Computed Drude plasma energy and Poisson's ratio of selected crystals that contain magnesium

For each of 6 crystals that contain magnesium, the table lists the Drude plasma energy and Poisson's ratio. These are computed values, obtained with PBEsol as implemented in VASP.

<table>
<tr><th>crystal</th><th>structure</th><th>Drude plasma energy (eV)</th><th>Poisson's ratio</th></tr>
<tr><td>MgZn2Au3</td><td>P-3m1</td><td>8.03</td><td>0.3766</td></tr>
<tr><td>MgCd</td><td>Pmma</td><td>6.93</td><td>0.3115</td></tr>
<tr><td>Li2MgTl</td><td>Heusler</td><td>6.67</td><td>0.2309</td></tr>
<tr><td>SrMg2ZnIn</td><td>I4mm</td><td>5.98</td><td>0.3523</td></tr>
<tr><td>Lu3MgO</td><td>Pm-3m</td><td>3.37</td><td>0.2196</td></tr>
<tr><td>Y3MgN</td><td>Pm-3m</td><td>2.65</td><td>0.2296</td></tr>
</table>

The Poisson's ratio ranges from 0.2196 for Lu3MgO to 0.3766 for MgZn2Au3. There is a tendency for the Poisson's ratio to be higher when the Drude plasma energy is higher. Compare MgCd with SrMg2ZnIn. The Drude plasma energy of MgCd is higher (6.93 eV against 5.98 eV), while its Poisson's ratio is lower (0.3115 against 0.3523), contrary to the tendency.